The Fermi velocity and elastic constant C12 of 10 crystals that contain nickel were calculated with r2SCAN in VASP 6.6.1, and the results are collected in the following table. The mean atomic mass listed in the table is obtained from the formula and does not depend on the calculations.

```
crystal   structure  mean Fermi velocity (×10⁵ m/s)  C12 (GPa)  mean atomic mass (u)
Ni3Sn    Cu3Au type                            1.53      144.3                    74
TiNi3    Cu3Au type                            2.14      158.9                    56
Ni3Au    Cu3Au type                            2.57      167.9                    93
Co3Ni    Cu3Au type                            3.73      190.4                    59
FeNi2Sb     Heusler                            4.14      153.3                    74
NiAu3    Cu3Au type                            4.83      161.0                   162
Ni2AgGe     Heusler                            6.00      163.8                    74
MgNi2Sb     Heusler                            6.55      113.6                    66
MgNi2Sn     Heusler                            6.68      112.0                    65
AlGaNi2     Heusler                            7.43      160.7                    54
```

The elastic constant C12 ranges from 112.0 GPa for MgNi2Sn to 190.4 GPa for Co3Ni. The Fermi velocity shows no systematic dependence on the elastic constant C12 for these crystals.